### The density of states near the Fermi level and Drude plasma energy of crystals that contain nitrogen

This table collects the density of states near the Fermi level and Drude plasma energy of 10 crystals that contain nitrogen. Each value was calculated in the unnamed plane-wave code with r2SCAN.

```
crystal    structure  DOS within 0.2 eV of the Fermi level (states/eV per atom)  Drude plasma energy (eV)
TaWN2           P3m1                                                      0.729                       4.0
TaN      zinc blende                                                      0.602                       4.8
WMoN          I4_1md                                                      0.564                       5.1
ZrVW2N2         Amm2                                                      0.553                       3.7
TiWN          I4_1md                                                      0.492                       3.6
Sc3AlN         Pm-3m                                                      0.459                       3.1
ZrTi3N2         Amm2                                                      0.455                       3.6
Ti3CN2        I4/mmm                                                      0.343                       6.2
HfNb2N3       I4/mmm                                                      0.314                       7.4
Hf3N2           R-3m                                                      0.254                       3.6
```

The values in the table reveal no clear connection between Drude plasma energy and density of states near the Fermi level. The Drude plasma energy ranges from 3.1 eV for Sc3AlN to 7.4 eV for HfNb2N3.